Comparison of crystals of space group P-6m2 that contain ruthenium by shear modulus, elastic constant C13 and formation energy

The shear modulus, elastic constant C13 and formation energy of 8 crystals of space group P-6m2 that contain ruthenium follow, all computed in SevenNet 0.13.0 with SevenNet-0.

| crystal | shear modulus (GPa) | C13 (GPa) | formation energy (eV/atom) |
|---|---|---|---|
| Al5Co3Ru2 | 42.3 | 61.7 | −0.001 |
| Co3Ag5Ru2 | 37.4 | 66.8 | 0.174 |
| Zn5Co3Ru2 | 18.7 | 67.0 | 0.049 |
| CoNiRu2 | 55.0 | 157.3 | 0.140 |
| Co3Ni5Ru2 | 53.3 | 157.4 | 0.100 |
| Co3Ru3WMo | 41.1 | 197.2 | −0.045 |
| NiRu5 | 26.2 | 260.1 | 0.069 |
| Ir3Ru7 | 41.6 | 262.7 | 0.031 |

The elastic constant C13 is highest for Ir3Ru7, at 262.7 GPa, and lowest for Al5Co3Ru2, at 61.7 GPa. In this set, elastic constants C13 do not follow formation energies in any clear way.